### Mean nearest-neighbour distance, minimum direct gap and formation energy for a set of crystals that contain tellurium

The table lists the mean nearest-neighbour distance, minimum direct gap and formation energy of 11 crystals that contain tellurium, calculated with r2SCAN+D3(BJ) in VASP. The column for mean atomic mass is derived from the formula rather than from the calculations.

| crystal | structure | mean atomic mass (u) | mean nearest-neighbour distance (Å) | minimum direct gap (eV) | formation energy (eV/atom) |
|---|---|---|---|---|---|
| Bi2Sb2Te5Se | C2/m | 137.8 | 3.022 | 0.300 | −0.224 |
| TeI2 | rutile | 127.1 | 2.986 | 1.027 | −0.226 |
| In2Te5 | Cmc2_1 | 123.9 | 2.814 | 1.171 | −0.309 |
| InTe | R-3m | 121.2 | 2.813 | 0.682 | −0.447 |
| Sb6Te7Se2 | C2/m | 118.8 | 2.918 | 0.338 | −0.152 |
| Bi2Sb4Te3Se6 | C2/m | 117.4 | 2.866 | 0.632 | −0.247 |
| WMoTeSe3 | C2/m | 107.4 | 2.559 | 1.234 | −0.552 |
| GaSbTeSe2 | R3m | 95.4 | 2.753 | 0.674 | −0.291 |
| Te2C | R-3c | 89.1 | 1.905 | 1.348 | 1.123 |
| ScAsTeSe2 | R3m | 81.1 | 2.722 | 0.484 | −0.824 |
| Al8Te2Se3S3 | Cm | 50.3 | 2.422 | 1.568 | −0.763 |

There is a tendency for a higher mean atomic mass to go with a larger mean nearest-neighbour distance. One counterexample is In2Te5, whose mean atomic mass of 123.9 u is higher than that of Sb6Te7Se2 (118.8 u), although its mean nearest-neighbour distance, 2.814 Å, is smaller than the 2.918 Å of Sb6Te7Se2. Among these crystals, the mean nearest-neighbour distance is largest for Bi2Sb2Te5Se and smallest for Te2C, at 3.022 Å and 1.905 Å respectively.